Below are 12 crystals of space group I4/mmm. The Sommerfeld coefficient, quasiparticle mass enhancement and maximum lasting d-shell moment in the table come from PBEsol+DMFT calculations run in w2dynamics. All geometries come from an earlier relaxation with r2SCAN. The DMFT results are for the paramagnetic state at 600 K. The mean atomic mass follows from the formula alone and was not computed.

```
crystal,Sommerfeld coefficient γ (mJ/(K²·mol of atoms)),mean atomic mass (u),mass enhancement,max. lasting moment of a d shell (μB)
CoCu8,5.54,63.0,3.182,1.261
Cr4Al3,4.58,41.3,1.581,0.657
V2In,2.28,72.2,1.382,0.287
V2Ga,2.82,57.2,1.351,0.306
V2Al,2.67,43.0,1.348,0.278
V7Cu,4.07,52.5,1.341,0.309
V7Ir,2.74,68.6,1.268,0.275
NbNi3,1.14,67.2,1.261,0.056
CuRh2,4.48,89.8,1.230,0.186
Nb2Ru,2.74,95.6,1.154,0.134
Al8Co,1.61,30.5,1.133,0.184
W2Mo3,1.26,131.1,1.058,0.029
```

CoCu8 has the largest quasiparticle mass enhancement in the table at 3.182, and W2Mo3 the smallest quasiparticle mass enhancement at 1.058. There is a tendency for the maximum lasting d-shell moment to be larger where the quasiparticle mass enhancement is larger. An exception to this is V2In compared with V7Cu. Its quasiparticle mass enhancement is larger (1.382 against 1.341), and still its maximum lasting d-shell moment (0.287 μB) is smaller than that of V7Cu (0.309 μB). For V2Al 1.348, V2Ga 1.351, V2In 1.382, where only one element moves down the group, the quasiparticle mass enhancement goes up each time. Split the table into the 3 crystals that contain copper and the others: the mean quasiparticle mass enhancement is 1.918 for the first group and 1.282 for the second.